## Calculated density and maximum zone-centre phonon frequency without LO shift for crystals that contain zirconium

Values of density and maximum zone-centre phonon frequency without LO shift for 11 crystals that contain zirconium. They were calculated in SIESTA 5.4.2 with RPBE. The mean atomic mass is not a calculated result. It follows from the formula.

```
crystal             structure  density (g/cm³)  mean atomic mass (u)  max. phonon at Γ, no LO shift (cm⁻¹)
ZrN                 rock salt            7.069                  52.6                                464.75
ZrH2                   I4/mmm            5.509                  31.1                               1271.84
PbZrO3       cubic perovskite            7.691                  69.3                                507.01
Zr4Co4Sb3As             P-43m            7.644                  86.7                                254.75
BaZrO3       cubic perovskite            5.936                  55.3                                448.48
Zr4Cu3Ir               P4/mmm            8.641                  93.5                                207.41
ZrSiO4                  F-43m            2.103                  30.6                               1018.09
ZrGe2Sn                 P-4m2            4.695                  88.8                                216.72
ZrSiS                  P4/nmm            4.796                  50.5                                337.37
ZrO2                 P4_2/nmc            5.749                  41.1                                612.86
ZrW2Mo                   P2/m           13.174                 138.7                                253.19
```

For maximum zone-centre phonon frequency without LO shift, the top value is 1271.84 cm⁻¹, for ZrH2. The bottom value is 207.41 cm⁻¹, for Zr4Cu3Ir. Maximum zone-centre phonon frequency without LO shift and mean atomic mass tend to move in opposite directions. Where the maximum zone-centre phonon frequency without LO shift is higher, the mean atomic mass is mostly lower. An example that breaks the trend is PbZrO3, whose maximum zone-centre phonon frequency without LO shift of 507.01 cm⁻¹ is higher than the 337.37 cm⁻¹ of ZrSiS, but whose mean atomic mass of 69.3 u is higher than the 50.5 u of ZrSiS. Zr4Co4Sb3As and ZrW2Mo have nearly the same maximum zone-centre phonon frequency without LO shift, 254.75 cm⁻¹ and 253.19 cm⁻¹. Their mean atomic mass differs clearly: 86.7 u for Zr4Co4Sb3As, 138.7 u for ZrW2Mo.